For 12 films that contain sulfur, I calculated the electron affinity, band gap and surface energy with r2SCAN, using GPAW. The values are collected below.

| crystal | crystal structure | film | electron affinity (eV) | band gap (eV) | surface energy (J/m²) |
|---|---|---|---|---|---|
| BaCSNCl(010) | P2_1/m | 4.6 Å | 2.04 | 4.6 | 0.232 |
| Zn2BeSeS2(11-20) | P3m1 | 3.7 Å | 2.76 | 3.8 | 0.319 |
| K2S(111) | antifluorite | 12.9 Å | 0.77 | 2.6 | 0.203 |
| Zn3SeS2(010) | Imm2 | 17.3 Å | 3.57 | 2.5 | 0.547 |
| AgGaS2(110) | I-42d | 6.1 Å | 3.82 | 2.4 | 0.484 |
| Cd2SeS(11-20) | P3m1 | 6.3 Å | 3.93 | 2.3 | 0.393 |
| ZnHgSeS(11-20) | R3m | 6.0 Å | 4.16 | 1.8 | 0.260 |
| NaS(11-20) | P6_3/mmc | 11.2 Å | 2.75 | 1.6 | 0.467 |
| CdHgS2(100) | Pca2_1 | 10.8 Å | 4.56 | 1.5 | 0.309 |
| HgS(10-10) | wurtzite | 3.6 Å | 4.37 | 1.2 | 0.184 |
| TiSnS4(110) | Imma | 10.0 Å | 5.36 | 1.1 | 0.331 |
| HfTiS4(010) | Cmmm | 8.4 Å | 5.89 | 0.7 | 0.205 |

The surface energy and the band gap vary largely independently of each other in these data. HgS(10-10) shows the lowest surface energy (0.184 J/m²), and Zn3SeS2(010) the highest (0.547 J/m²).